Calculated outward shift of the neighbours and defect formation energy for point defects in crystals that contain gallium

I used UPET with PET-OMAD-S to calculate the outward shift of the neighbours and defect formation energy of the 14 point defects in crystals that contain gallium in this table.

| crystal | crystal structure | defect | mean outward shift of neighbours (Å) | defect formation energy (eV) |
|---|---|---|---|---|
| Ga8SbAs6P | Pmm2 | Sb-on-As antisite (site 2 of 3), cell of 32 atoms | 0.12 | 0.60 |
| Al5GaAs6 | Pmm2 | Al vacancy (site 3 of 3), cell of 23 atoms | -0.20 | 3.73 |
| Ba7Ga4As9 | Pmmn | As vacancy (site 5 of 5), cell of 39 atoms | -0.48 | 1.58 |
| GaInSbAs | Pmm2 | Ga vacancy, cell of 31 atoms | -0.36 | 2.00 |
| AlGa2BAs4 | P3m1 | B-on-Ga antisite (site 1 of 2), cell of 32 atoms | -0.25 | 1.19 |
| GaInAs2 | P-4m2 | Ga-on-As antisite, +1.5% biaxial strain in the (001) plane, cell of 32 atoms | -0.03 | 1.65 |
| MgAlGaSe4 | I-4 | Ga-on-Al antisite, cell of 35 atoms | 0.02 | 0.63 |
| Ga2SbAs | P-4m2 | Ga vacancy, cell of 31 atoms | -0.36 | 2.07 |
| GaIn2AsP2 | P3m1 | In vacancy (next to 3 As and 1 P), cell of 23 atoms | -0.26 | 3.08 |
| Mg14GaMo | Amm2 | Mg vacancy (site 4 of 7), cell of 31 atoms | -0.02 | 0.84 |
| Li2GaAu | F-43m | Li-on-Ga antisite, cell of 32 atoms | 0.03 | 0.64 |
| AlGa7Au4 | Amm2 | Ga vacancy (site 2 of 5), cell of 23 atoms | 0.01 | 1.00 |
| Ga3InAsP3 | P3m1 | Ga-on-As antisite, cell of 32 atoms | 0.00 | 1.92 |
| Ga7Pt3 | Im-3m | Pt vacancy, cell of 39 atoms | -0.14 | 2.40 |

On the whole, the outward shift of the neighbours is smaller where the defect formation energy is higher. One pair that does not fit is the Al vacancy in Al5GaAs6 (defect formation energy 3.73 eV, outward shift of the neighbours -0.20 Å) and the As vacancy in Ba7Ga4As9 (defect formation energy 1.58 eV, outward shift of the neighbours -0.48 Å). The defect formation energy of the Al vacancy in Al5GaAs6 is higher, and still its outward shift of the neighbours is larger. I split the table: the 9 crystals that contain arsenic average 1.98 eV in defect formation energy, the remaining ones 1.10 eV.